This table gives densities for 9 crystals that contain ruthenium. The values are not measured. They were calculated with PBEsol, using the unnamed code. The column with the mean atomic mass was not calculated. It is obtained from the formula of each crystal.

```
crystal,mean atomic mass (u),density (g/cm³)
HfRu3 (Pmm2),120.42,13.45
RuSb2 (Pnnm),114.86,9.08
LaRu2 (cubic Laves),113.68,10.32
SrRu3 (Pmm2),97.71,9.73
AlRu (rock salt),64.03,7.10
RuS2 (CdI2 type),55.06,5.70
Al5Ru3 (Pmmm),54.77,6.70
FeRuS4 (P2_1/c),47.53,5.82
Ca2RuO4 (Cmce),35.03,4.79
```

The density and the mean atomic mass tend to rise together: a higher density usually goes with a higher mean atomic mass. LaRu2 and RuSb2 do not follow this tendency. LaRu2 has the higher density (10.32 g/cm³ against 9.08 g/cm³), but its mean atomic mass is lower (113.68 u against 114.86 u).

Why is RuSb2 less dense than LaRu2? Its atoms take up more room, with a volume per atom of 21.01 Å³ compared with 18.29 Å³. Since density is the mean atomic mass divided by the volume per atom, this outweighs the heavier atoms of RuSb2. Among these crystals, the density ranges from 4.79 g/cm³ for Ca2RuO4 to 13.45 g/cm³ for HfRu3.